## Crystals of four elements: formation energy and volume per atom

This table collects 6 crystals of four elements together with their formation energy and volume per atom. The values come from calculations with PET-OMAD-S, run in UPET.

<table>
<tr><th>crystal</th><th>formation energy (eV/atom)</th><th>volume per atom (Å³)</th></tr>
<tr><td>Cs2CdSnCl6 (P4/mmm)</td><td>-1.50</td><td>30.816</td></tr>
<tr><td>ScGa2B3P6 (P3m1)</td><td>-0.23</td><td>15.819</td></tr>
<tr><td>Al2Ga3InP6 (P-4m2)</td><td>-0.41</td><td>21.062</td></tr>
<tr><td>Si2GeSnC2 (P3m1)</td><td>0.36</td><td>15.342</td></tr>
<tr><td>Zr3TiNb2N6 (Pm)</td><td>-1.69</td><td>10.956</td></tr>
<tr><td>Sc4ZnGa2Ru (R-3m)</td><td>-0.59</td><td>17.459</td></tr>
</table>

If you compare the formation energy with the volume per atom, no clear pattern shows up in this table. The volume per atom runs from 10.956 Å³ for Zr3TiNb2N6 up to 30.816 Å³ for Cs2CdSnCl6.